The data set covers 15 crystals that contain sulfur. Their band gaps are computed values, from LAK calculations run in VASP 6.6.1. Geometry relaxation was done separately with PBE+D3(BJ), and the resulting structures were used as they stood. The mean atomic mass is not a calculated result. It follows directly from the chemical formula.

| crystal | mean atomic mass (u) | band gap (eV) |
|---|---|---|
| TaTeS (P-6m2) | 113.5 | 0.00 |
| In4Te2SeS (P3m1) | 103.2 | 0.77 |
| WSeS (R3m) | 98.3 | 1.02 |
| WSeS (Cm) | 98.3 | 1.01 |
| In6Se5S (Cm) | 93.0 | 1.16 |
| WMoSe3S (P3m1) | 91.5 | 0.93 |
| Mo2TeSe2S (Cm) | 84.9 | 0.63 |
| Nb2TeSe2S (P3m1) | 83.9 | 0.00 |
| WMoSe2S2 (P3m1) | 83.6 | 0.82 |
| TaMoSe2S2 (P-6m2) | 83.2 | 0.00 |
| LiW3S6 (P-3m1) | 75.1 | 0.00 |
| Sn4Se3S5 (Pm) | 72.7 | 1.43 |
| NbSnSe2S2 (P2/m) | 72.3 | 0.00 |
| SnS2 (Fd-3m) | 60.9 | 1.70 |
| TiVS4 (P-3m1) | 37.8 | 0.00 |

The 3 crystals that contain tin have a mean band gap of 1.04 eV. For the remaining entries the mean is 0.53 eV. The band gap of a crystal here gives little indication of its mean atomic mass.